### Computed mean nearest-neighbour distance, surface energy and work function for films that contain bismuth

The mean nearest-neighbour distance, surface energy and work function below are computed values. We got them with PBEsol in GPAW, for 7 films that contain bismuth.

```
crystal,crystal structure,film,mean nearest-neighbour distance (Å),surface energy (J/m²),work function (eV)
Ce2BiO2(101),I4/mmm,3.8 Å,2.38,0.91,2.369
CuAuSnBi(11-20),P3m1,8.7 Å,2.66,0.72,4.443
AlGa2Bi3(100),I-4m2,6.7 Å,2.74,0.45,4.434
InAu2Bi(11-20),P-6m2,6.6 Å,2.79,0.71,4.421
In2BiTe3(10-10),P-3m1,11.5 Å,2.99,0.35,4.129
CaBi2(001),Cmcm,9.0 Å,3.11,0.58,3.618
In2Bi(11-20),P-6m2,5.4 Å,3.17,0.34,4.018
```

The surface energy runs from 0.34 J/m² for In2Bi(11-20) up to 0.91 J/m² for Ce2BiO2(101). Now compare the surface energy with the mean nearest-neighbour distance. A higher surface energy mostly comes with a smaller mean nearest-neighbour distance. Here's an exception. The surface energy of InAu2Bi(11-20), 0.71 J/m², is higher than the 0.45 J/m² of AlGa2Bi3(100). Even so, the mean nearest-neighbour distance of InAu2Bi(11-20) is larger: 2.79 Å, where AlGa2Bi3(100) has 2.74 Å. Now group them. Crystals that contain indium: 3 of them, mean surface energy 0.47 J/m². All the others: mean surface energy 0.67 J/m².